Here we collect calculated mean nearest-neighbour distance and density for 14 crystals that contain oxygen. The calculations used CHGNet 0.3.0 and were run in the chgnet package. Unlike the other columns, the mean atomic mass follows from the chemical formula and needs no calculation.

| crystal | structure | mean atomic mass (u) | mean nearest-neighbour distance (Å) | density (g/cm³) |
|---|---|---|---|---|
| SiCO4 | P2 | 17 | 1.455 | 2.883 |
| CuSeO4 | Cmcm | 34 | 1.728 | 4.554 |
| Mg2As2O7 | C2/m | 28 | 1.778 | 3.803 |
| SiGe3O8 | P2 | 31 | 1.840 | 5.686 |
| W3MoO12 | I4mm | 52 | 1.870 | 6.013 |
| HfWSi2O8 | Pm | 46 | 1.883 | 7.431 |
| HfAl2PbO6 | P-3m1 | 54 | 1.939 | 7.225 |
| MgAl2Ga2CdO8 | Imm2 | 33 | 1.971 | 5.003 |
| LiTiO2 | P4/mmm | 22 | 1.986 | 4.084 |
| Zr2HfGeO8 | Pmm2 | 47 | 2.020 | 6.853 |
| La2AlCoO6 | P4/mmm | 46 | 2.066 | 6.761 |
| La2YAlO6 | R-3 | 49 | 2.068 | 6.097 |
| BaSrTiRuO6 | P4mm | 47 | 2.143 | 6.068 |
| Ba2YNbO6 | Fm-3m | 55 | 2.251 | 5.836 |

The density and the mean atomic mass tend to go together in this table: a higher density usually comes with a higher mean atomic mass. The trend does not hold for HfWSi2O8 and Ba2YNbO6. The density is 7.431 g/cm³ for HfWSi2O8 and 5.836 g/cm³ for Ba2YNbO6, while the mean atomic mass is 46 u and 55 u respectively, so the mean atomic mass of HfWSi2O8 is lower. It may seem surprising that Ba2YNbO6 is less dense than HfWSi2O8 although its atoms are heavier. The explanation is that they take up more room, 15.72 Å³ per atom against 10.18 Å³, and density is the mean atomic mass divided by the volume per atom. Of the crystals in the table, 3 contain hafnium. Their mean density is 7.170 g/cm³, while the others average 5.163 g/cm³.